## Table of formation energy, degree of spin polarisation near the Fermi level and maximum atomic spin moment for a set of crystals that contain platinum

For this screening we calculated the formation energy, degree of spin polarisation near the Fermi level and maximum atomic spin moment of 6 crystals that contain platinum using LDA as implemented in Quantum ESPRESSO, and the results are collected in the table. The mean atomic mass listed for each crystal is fixed by its formula and is not an outcome of the calculations.

\begin{tabular}{lrrrr}
\hline
crystal & mean atomic mass (u) & formation energy (eV/atom) & degree of spin polarisation (\%) & max. spin moment of an atom (μB) \\
\hline
Fe4CoNiPt2 (R3m) & 91.40 & 0.05 & 67 & 2.8 \\
CoNi4PdPt2 (Pmmm) & 98.79 & -0.04 & 53 & 1.8 \\
MnFeCo3Pt3 (Pmmm) & 109.10 & -0.06 & 8 & 2.8 \\
Fe2NiPdPt2 (Cm) & 111.16 & -0.11 & 48 & 2.9 \\
FePt (CsCl type) & 125.46 & 0.04 & 82 & 2.9 \\
NiPt (WC type) & 126.89 & 0.01 & 74 & 0.8 \\
\hline
\end{tabular}

Crystals with a higher degree of spin polarisation near the Fermi level mostly have a higher formation energy as well, though the trend is not strict. Not every crystal fits, though. Fe2NiPdPt2 has a degree of spin polarisation near the Fermi level of 48 % against 8 % for MnFeCo3Pt3, but its formation energy, at -0.11 eV/atom, is lower than the -0.06 eV/atom of MnFeCo3Pt3. The formation energy spans from -0.11 eV/atom for Fe2NiPdPt2 up to 0.05 eV/atom for Fe4CoNiPt2.